## Densities of states near the Fermi level across crystals that contain indium

We calculate the densities of states near the Fermi level of 13 crystals that contain indium with LDA, running SIESTA 5.4.2, and collect the results in this table. Before these calculations, we relax all crystal structures with PBEsol. The formula alone fixes the mean atomic mass, so this column is not a calculated result.

```
crystal     structure  DOS within 0.2 eV of the Fermi level (states/eV per atom)  mean atomic mass (u)
InB2P3           Imm2                                                      0.056                  38.2
Al2InAsN2        P3m1                                                      0.139                  45.3
Al3InAg2         Fmm2                                                      0.378                  68.6
InBAs2            R3m                                                      0.105                  68.9
In3AsPN          P3m1                                                      0.121                  77.4
GaInSbN          P3m1                                                      0.206                  80.1
In3Cu            Immm                                                      0.369                 102.0
InAuSeS          P4mm                                                      0.229                 105.7
InAg6Sn        P4/mmm                                                      0.305                 110.1
In3Pd            Immm                                                      0.403                 112.7
In3Ag            Immm                                                      0.377                 113.1
In3Au            Immm                                                      0.387                 135.4
InPt3      Cu3Au type                                                      0.760                 175.0
```

- InPt3 has the highest density of states near the Fermi level in the table, at 0.760 states/eV per atom, and InB2P3 has the lowest, at 0.056 states/eV per atom.
- A higher density of states near the Fermi level generally goes with a higher mean atomic mass in this table.
- Compare Al3InAg2 with InAuSeS: Al3InAg2 has a higher density of states near the Fermi level (0.378 states/eV per atom against 0.229 states/eV per atom), and still its mean atomic mass is lower (68.6 u against 105.7 u).